# A comparison of band gaps across crystals of space group P3m1 that contain oxygen

Calculations with r2SCAN in GPAW 26.7.0 provide the band gaps of the 9 crystals of space group P3m1 that contain oxygen shown in the table below. The structures used here are those obtained from a previous relaxation with PBE. Unlike the other quantities, the mean atomic mass is not calculated but derived from the chemical formula.

| crystal | mean atomic mass (u) | band gap (eV) |
|---|---|---|
| LaAgTeO | 97.59 | 0.000 |
| InAgSO | 67.69 | 0.000 |
| NbWCO | 76.19 | 0.000 |
| Zn2CdHgO4 | 63.47 | 0.000 |
| Zn3CdO4 | 46.57 | 0.541 |
| ScBiO3 | 60.39 | 1.656 |
| BaSrSnPbO6 | 64.69 | 2.088 |
| LaLu2ScO6 | 62.98 | 3.893 |
| LaScO3 | 46.37 | 3.898 |

For Zn3CdO4 and LaScO3 the mean atomic mass is practically the same (46.57 u and 46.37 u), whereas the band gap is not (0.541 eV and 3.898 eV). A higher mean atomic mass is, for the most part, accompanied by a smaller band gap. One departure concerns BaSrSnPbO6 and Zn3CdO4. With a mean atomic mass of 64.69 u, BaSrSnPbO6 exceeds Zn3CdO4 (46.57 u), while its band gap, at 2.088 eV, is larger than that of Zn3CdO4, at 0.541 eV. The mean band gap is 3.149 eV among the 3 crystals that contain scandium and 0.438 eV among those that do not.